**Mean nearest-neighbour distance and surface energy across films with (110) faces**

Below you'll find 13 films with (110) faces with their mean nearest-neighbour distance and surface energy. These are calculated values. The method was MACE-MPA-0, run in MACE 0.3.16.

```
crystal        crystal structure    film  mean nearest-neighbour distance (Å)  surface energy (J/m²)
WMoN(110)                   Imma   7.5 Å                                2.051                  2.346
Ti2CuRu(110)              P4/mmm   8.6 Å                                2.597                  1.885
Li2S(110)           antifluorite  16.0 Å                                2.441                  0.492
LuAlNiRe(110)              F-43m   6.7 Å                                2.639                  1.519
NiPdPt2(110)                Pmmm   4.5 Å                                2.628                  1.518
K2Zn6O7(110)            P4_2/mnm   7.7 Å                                2.029                  0.800
Pt(110)                      fcc  20.8 Å                                2.767                  2.075
NiCuRu(110)                 I4mm   3.7 Å                                2.434                  1.965
InAgSe2(110)               I-42d   6.4 Å                                2.583                  0.290
ZrSiO4(110)             I4_1/amd   4.7 Å                                1.741                  1.130
InSb(110)            zinc blende  18.8 Å                                2.848                  0.409
SiO2(110)                  I-42d   7.1 Å                                1.592                  1.901
CoNi2Cu(110)                Pmm2   4.0 Å                                2.392                  1.763
```

- In this set, the surface energy doesn't follow the mean nearest-neighbour distance in any clear direction.
- NiPdPt2(110) has a mean nearest-neighbour distance of 2.628 Å and InAgSe2(110) one of 2.583 Å, nearly the same. The surface energy is 1.518 J/m² for NiPdPt2(110) but 0.290 J/m² for InAgSe2(110).
- InSb(110) has the largest mean nearest-neighbour distance in the table, at 2.848 Å. SiO2(110) has the smallest, at 1.592 Å.